### Results for crystals of space group R-3m: elastic constant C13 and density

The table lists the elastic constant C13 and density of 7 crystals of space group R-3m. All values were calculated with MACE-MPA-0 in MACE 0.3.16.

```
crystal  C13 (GPa)  density (g/cm³)
Fe3Pd2       89.76            9.170
Cd3BiO8      20.03            4.973
TiCu         95.83            6.380
NiCu4        81.39            8.834
MgPbSe2      36.83            6.348
Hf5Si4N     126.88            9.803
Pb2SO        55.72            8.637
```

The elastic constant C13 is highest for Hf5Si4N and lowest for Cd3BiO8. The values are 126.88 GPa and 20.03 GPa. Where the elastic constant C13 is higher, the density is mostly higher too. TiCu and NiCu4 break the tendency. With 95.83 GPa, the elastic constant C13 of TiCu is higher than the 81.39 GPa of NiCu4. Its density, 6.380 g/cm³, is lower than the 8.834 g/cm³ of NiCu4.